# Calculated net spin moment per atom, density of states near the Fermi level and degree of spin polarisation near the Fermi level for crystals that contain ruthenium

Logged here are 12 crystals that contain ruthenium with their net spin moment per atom, density of states near the Fermi level and degree of spin polarisation near the Fermi level, computed at the PBEsol level using Quantum ESPRESSO. These runs used structures relaxed previously with PBE. The column of mean atomic mass comes from the chemical formula, not from the calculations.

```
crystal,structure,net moment per atom (μB),DOS within 0.2 eV of the Fermi level (states/eV per atom),degree of spin polarisation (%),mean atomic mass (u)
Ru4SiGe,P-6m2,0.2,1.4,22.94,84.17
Co3RuSi3Ge,R3,0.1,0.6,44.16,54.34
CaRuO3,I4/mcm,0.3,0.6,28.73,37.83
Co3Ru,C2/m,1.2,1.6,22.87,69.47
MnNi3Pt3Ru,P4mm,0.9,1.3,13.96,114.67
Cr6PdRuN2,P4/mmm,0.4,1.1,15.82,54.75
K2TlRuF6,Fm-3m,0.1,0.8,100.00,49.76
Sr2HfRuO6,I4/m,0.2,0.3,96.37,55.08
Fe2RuBiO6,R3,0.1,0.5,90.90,51.77
Sr2NbRuO6,I4/m,0.1,0.3,80.75,46.52
CoRu7,Pmmm,0.2,1.2,6.87,95.80
Al5Co3Ru2,P-6m2,0.2,0.9,11.57,51.38
```

For degree of spin polarisation near the Fermi level, the extremes are K2TlRuF6 at 100.00 % and CoRu7 at 6.87 %, the former being the highest and the latter the lowest in the set. Taken across the table, the crystals with the higher degree of spin polarisation near the Fermi level mostly show the lower density of states near the Fermi level. Compare Ru4SiGe and Al5Co3Ru2. Although Ru4SiGe has the higher degree of spin polarisation near the Fermi level (22.94 %, with 11.57 % for Al5Co3Ru2), its density of states near the Fermi level is higher, at 1.4 states/eV per atom against 0.9 states/eV per atom. A further case: Co3Ru has a higher degree of spin polarisation near the Fermi level than CoRu7 (22.87 % as opposed to 6.87 %), and yet the density of states near the Fermi level of Co3Ru, 1.6 states/eV per atom, is higher than that of CoRu7, 1.2 states/eV per atom. Splitting the table, the 4 crystals that contain oxygen average 74.19 % in degree of spin polarisation near the Fermi level, and the rest average 29.77 %.